The change in volume per atom and distance to the site's neighbours of point defects in crystals that contain indium

For this report I calculated the change in volume per atom and distance to the site's neighbours of 17 point defects in crystals that contain indium with r2SCAN, using the unnamed plane-wave code, and the results are collected in the table.

| crystal | crystal structure | defect | change in volume (%) | mean distance to neighbours (Å) |
|---|---|---|---|---|
| GaInSb2 | Cm | Al-doped, cell of 32 atoms | 0.0 | 2.909 |
| InN | wurtzite | 6.25% S | 3.7 | 2.520 |
| Sc4In3N7 | C2/m | O-doped, cell of 28 atoms | 0.0 | 2.335 |
| LaNbInC | P6_3mc | 12.5% Al | -0.8 | 3.422 |
| GaInSe3 | R32 | Al-doped, cell of 30 atoms | -0.4 | 2.588 |
| Ga3In5Ir4 | P-43m | Sn-doped, cell of 24 atoms | 1.3 | 2.704 |
| AlGaIn2N4 | Cm | 16.7% Si | -0.5 | 1.788 |
| In3CuP2Te2 | P-4m2 | Ge-doped, cell of 32 atoms | 0.7 | 2.583 |
| CuInS2 | I-42d | 25% Pt | 1.3 | 2.378 |
| Al2InSb3 | Cm | Zn-doped, cell of 24 atoms | -0.5 | 2.652 |
| InTlP2 | Cm | Si-doped, −2% biaxial strain in the (11-20) plane, cell of 36 atoms | -0.7 | 2.306 |
| In | I4/mmm | 3.12% Gd | -0.3 | 3.334 |
| Al2GaIn3Sb6 | P-4m2 | Ge-doped, cell of 24 atoms | -0.5 | 2.734 |
| In3AgP2Te2 | P-4m2 | Sb-doped, cell of 32 atoms | 1.3 | 2.844 |
| GaIn3O6 | R3 | Si-doped, cell of 40 atoms | -1.4 | 1.857 |
| InP | zinc blende | Pb-doped, cell of 54 atoms | 1.0 | 2.686 |
| AlGa2In2Sb5 | R3m | Cd-doped, cell of 40 atoms | 0.5 | 2.783 |

Comparing the distance to the site's neighbours with the change in volume per atom, I did not see a consistent pattern in these crystals. I found the largest change in volume per atom for InN with 6.25% S, at 3.7 %, while the smallest belongs to Si-doped GaIn3O6, at -1.4 %.